# Calculated density of states near the Fermi level, defect formation energy and maximum shift of a host atom of hydrogen interstitials

For 6 hydrogen interstitials, density of states near the Fermi level, defect formation energy and maximum shift of a host atom were computed with the unnamed plane-wave code at the PBE+D3(BJ) level and are collected below.

\begin{tabular}{lrrrrr}
\hline
crystal & crystal structure & defect & DOS within 0.4 eV of the Fermi level (states/eV per atom) & defect formation energy (eV) & max. shift of a host atom (Å) \\
\hline
SnO & P4/nmm & H interstitial, −0.75\% biaxial strain in the (001) plane, cell of 33 atoms & 0.07 & 1.23 & 0.481 \\
Sn2TeSeS2 & P3m1 & H interstitial, cell of 37 atoms & 0.28 & 0.35 & 0.256 \\
W3MoTe4S4 & Pm & H interstitial, cell of 25 atoms & 0.31 & 0.73 & 0.224 \\
WMoTe4 & P2\_1/m & H interstitial, cell of 25 atoms & 0.34 & 0.43 & 0.161 \\
Nb2TeS3 & Pmn2\_1 & H interstitial, cell of 25 atoms & 0.58 & -0.49 & 0.146 \\
MoTe2 & P2\_1/m & H interstitial, cell of 25 atoms & 0.39 & 0.48 & 0.131 \\
\hline
\end{tabular}

A larger maximum shift of a host atom mostly goes with a lower density of states near the Fermi level, though not in every case. This does not hold for the H interstitial in Nb2TeS3 and the H interstitial in MoTe2: the H interstitial in Nb2TeS3 has the larger maximum shift of a host atom (0.146 Å against 0.131 Å), but its density of states near the Fermi level is higher (0.58 states/eV per atom against 0.39 states/eV per atom). Crystals that contain molybdenum (3 in total) have a mean maximum shift of a host atom of 0.172 Å, against 0.294 Å for the others.